All the values in the table below come from calculations, not measurements: r2SCAN in the unnamed code was used to work out the mean nearest-neighbour distance and density of 18 crystals of space group Pmm2.

| crystal | mean nearest-neighbour distance (Å) | density (g/cm³) |
|---|---|---|
| RhRu11 | 2.63 | 12.446 |
| TaMoN2 | 2.19 | 12.131 |
| Fe3CoNi4Pd4 | 2.57 | 9.797 |
| InCuAg2 | 2.82 | 9.667 |
| Zn3Ga2Ag3 | 2.73 | 8.563 |
| ZrWMo2Si4 | 2.53 | 7.668 |
| TiNb3N4 | 2.18 | 7.656 |
| CoPtIrRuSi8 | 2.36 | 7.360 |
| GaIn5N6 | 2.09 | 6.787 |
| In2SbAs | 2.72 | 5.568 |
| AlGaSbN | 2.13 | 5.212 |
| Al2GaInN4 | 1.94 | 5.182 |
| SiGe4C3 | 2.06 | 5.098 |
| GaIn5SbP5 | 2.55 | 4.865 |
| Y2Sc3Al3N8 | 2.15 | 4.688 |
| AlGa3SbP3 | 2.41 | 4.195 |
| Al2In2P3N | 2.21 | 4.061 |
| Cs2Ba2Br3Cl3 | 3.18 | 3.208 |

Of the crystals in the table, Cs2Ba2Br3Cl3 has the largest mean nearest-neighbour distance, at 3.18 Å, and Al2GaInN4 has the smallest, at 1.94 Å. If you compare the density with the mean nearest-neighbour distance, you will not find any clear pattern here.